# Mean nearest-neighbour distance and surface energy for a set of films that contain sulfur

Listed below are 10 films that contain sulfur together with their mean nearest-neighbour distance and surface energy, as calculated in UPET 0.3.1 at the PET-OMat-S level.

```
crystal          crystal structure    film  mean nearest-neighbour distance (Å)  surface energy (J/m²)
Hg5Te2S3(11-20)                R3m   8.8 Å                                2.561                   0.03
CuS2(001)                     Pa-3  11.4 Å                                2.166                   0.15
CdHgSeS(11-20)                P3m1   4.2 Å                                2.524                   0.15
Pb4TeSe2S(100)              I4/mmm   9.2 Å                                3.002                   0.18
AgGaS2(110)                  I-42d  10.2 Å                                2.328                   0.33
Pb4Te3S(100)                  C2/m  21.8 Å                                3.022                   0.35
MgZn2SeS2(100)               I-4m2   6.0 Å                                2.362                   0.45
NbS(10-10)               NiAs type  11.3 Å                                2.481                   0.76
ScS(110)                 rock salt   3.6 Å                                2.475                   0.97
Sc6As2S(110)                  C2/m   3.5 Å                                2.583                   1.26
```

Knowing the surface energy of a crystal here tells us little about its mean nearest-neighbour distance. The highest surface energy in the table belongs to Sc6As2S(110), at 1.26 J/m², and the lowest to Hg5Te2S3(11-20), at 0.03 J/m².